# Maximum zone-centre phonon frequency without LO shift and lattice parameter a of crystals with the hcp structure

For 15 crystals with the hcp structure we calculated the maximum zone-centre phonon frequency without LO shift and lattice parameter a with PBEsol, using Quantum ESPRESSO 7.5. The results are collected in the table below.

\begin{tabular}{lrr}
\hline
crystal & max. phonon at Γ, no LO shift (cm⁻¹) & a (Å) \\
\hline
Ba & 77.5 & 4.34 \\
Na & 125.6 & 3.69 \\
Tl & 87.3 & 3.49 \\
In & 115.8 & 3.30 \\
Sc & 236.0 & 3.28 \\
Ti & 192.2 & 2.90 \\
Ta & 192.1 & 2.86 \\
Au & 147.3 & 2.86 \\
Al & 318.6 & 2.82 \\
Pt & 185.6 & 2.72 \\
Pd & 226.5 & 2.72 \\
Tc & 148.0 & 2.72 \\
Ni & 307.8 & 2.45 \\
Fe & 344.1 & 2.43 \\
Be & 704.8 & 2.25 \\
\hline
\end{tabular}

Of the crystals considered, Ba has the largest lattice parameter a, at 4.34 Å, whereas Be, at 2.25 Å, has the smallest. A larger lattice parameter a is, on the whole, accompanied by a lower maximum zone-centre phonon frequency without LO shift. The comparison of Sc with Tc runs counter to this trend. Although Sc has the larger lattice parameter a of the two (3.28 Å against 2.72 Å), its maximum zone-centre phonon frequency without LO shift is higher (236.0 cm⁻¹ against 148.0 cm⁻¹).